**Electron affinity, band gap and ionisation energy of single layers**

Each row holds one of 8 single layers, with its electron affinity, band gap and ionisation energy as calculated by vdW-DF-cx in SIESTA 5.4.2. A prior relaxation with rev-vdW-DF2 provides the crystal structures for these calculations.

| crystal | electron affinity (eV) | band gap (eV) | ionisation energy (eV) |
|---|---|---|---|
| MnNi2Cl6 | 5.63 | 0.58 | 6.21 |
| CrSiTe3 | 4.48 | 0.54 | 5.03 |
| Ge2PBr | 4.21 | 1.22 | 5.44 |
| WMoTe4 | 3.73 | 1.11 | 4.84 |
| AlTlBr4 | 3.58 | 2.72 | 6.30 |
| Sn2SeS | 3.44 | 1.04 | 4.48 |
| GeS | 3.39 | 1.63 | 5.02 |
| Ge2SeS | 3.33 | 1.36 | 4.69 |

The data show a tendency for the band gap to fall as the electron affinity rises, so crystals with a larger electron affinity mostly show a smaller band gap. Compare Ge2PBr with Sn2SeS: Ge2PBr has a larger electron affinity (4.21 eV against 3.44 eV), and still its band gap is larger (1.22 eV against 1.04 eV). CrSiTe3 shows the smallest band gap (0.54 eV), while AlTlBr4 shows the largest (2.72 eV).